**Density and formation energy in a set of crystals that contain aluminium**

For 17 crystals that contain aluminium, the table gives the density and formation energy. These values come from calculations with PBEsol+D3, carried out in SIESTA.

\begin{tabular}{lrrr}
\hline
crystal & structure & density (g/cm³) & formation energy (eV/atom) \\
\hline
AlAgO2 & P6\_3/mmc & 6.37 & -2.187 \\
AlAuO2 & P6\_3/mmc & 9.67 & -2.013 \\
AlAgO2 & I-42d & 5.58 & -1.949 \\
AlGaAg2O4 & P-3m1 & 6.87 & -1.812 \\
AlTlSe2 & I4/mcm & 6.45 & -0.769 \\
AlGa3In2N6 & P31m & 6.10 & -0.719 \\
Al2GaIn3N6 & Cm & 5.86 & -0.689 \\
AlAuS2 & I-42d & 5.94 & -0.681 \\
AlGaIn2Se6 & P-6m2 & 5.44 & -0.513 \\
Al4As3P & P-43m & 3.38 & -0.473 \\
Al6SbAs3P2 & Cm & 3.43 & -0.405 \\
AlGa3As2P2 & Amm2 & 4.33 & -0.391 \\
GaAlAs2 & Cm & 4.47 & -0.379 \\
Ga3AlAs4 & Cm & 4.87 & -0.349 \\
AlGa3Sb4 & P-4m2 & 5.22 & -0.112 \\
Al2BiAs & P3m1 & 5.18 & -0.091 \\
AlGa3Bi2P2 & Amm2 & 5.84 & -0.072 \\
\hline
\end{tabular}

The density and the formation energy tend to run against each other. Where the density is higher, the formation energy is mostly lower. One exception is AlGa3Bi2P2 compared with Al4As3P. Although the density of AlGa3Bi2P2 is higher, at 5.84 g/cm³ against 3.38 g/cm³, its formation energy of -0.072 eV/atom is higher than the -0.473 eV/atom of Al4As3P. The density spans from 3.38 g/cm³ for Al4As3P up to 9.67 g/cm³ for AlAuO2. With densities of 6.37 g/cm³ and 6.45 g/cm³, AlAgO2 (P6_3/mmc) and AlTlSe2 are nearly level, whereas their formation energies of -2.187 eV/atom and -0.769 eV/atom are not. The 6 crystals that contain arsenic have a mean density of 4.28 g/cm³, the others one of 6.30 g/cm³.

These results say nothing about whether every crystal here can be made, and some of them exist only on paper.